A table of band gap and effective electron mass for crystals that contain zinc

For 11 crystals that contain zinc, the band gap and effective electron mass were calculated with GLLB-SC. The calculations were done in GPAW. The table shows the results. The atomic positions and cells were relaxed with PBEsol beforehand. The mean atomic mass is not a calculated result. It follows directly from the chemical formula.

| crystal | structure | band gap (eV) | electron mass (mₑ) | mean atomic mass (u) |
|---|---|---|---|---|
| Zn3P2O8 | P2_1/c | 6.431 | 0.47 | 29.7 |
| ZnSnO3 | R-3 | 3.365 | 0.25 | 46.4 |
| MgZnSe2 | Fd-3m | 1.259 | 0.25 | 61.9 |
| Zn2Cd2SeS3 | Fmm2 | 2.447 | 0.16 | 66.3 |
| MgZnCd2TeS3 | P1 | 2.808 | 0.20 | 67.3 |
| Ba2ZnN2 | I4/mmm | 1.627 | 0.68 | 73.6 |
| Zn2Cd2TeSeS2 | Fmm2 | 1.684 | 0.14 | 78.3 |
| Mg3Zn2CdTe6 | Cm | 2.352 | 0.14 | 90.1 |
| Mg5Zn3Cd2Te10 | Pm | 2.408 | 0.16 | 90.9 |
| Mg3ZnCd2Te6 | Cm | 2.385 | 0.14 | 94.1 |
| Zn3CdTe4 | P-43m | 1.803 | 0.10 | 102.4 |

Among these crystals, the effective electron mass is largest for Ba2ZnN2, with 0.68 mₑ. It is smallest for Zn3CdTe4, with 0.10 mₑ. The effective electron mass and the mean atomic mass seem to move in opposite directions. There may be exceptions to this. Comparing Ba2ZnN2 and ZnSnO3 shows an exception. The effective electron mass is larger for Ba2ZnN2 (0.68 mₑ) than for ZnSnO3 (0.25 mₑ). The mean atomic mass, however, is higher for Ba2ZnN2 (73.6 u) than for ZnSnO3 (46.4 u). A mean effective electron mass of 0.15 mₑ is found for the 7 crystals that contain cadmium. The remaining crystals give a mean of 0.41 mₑ.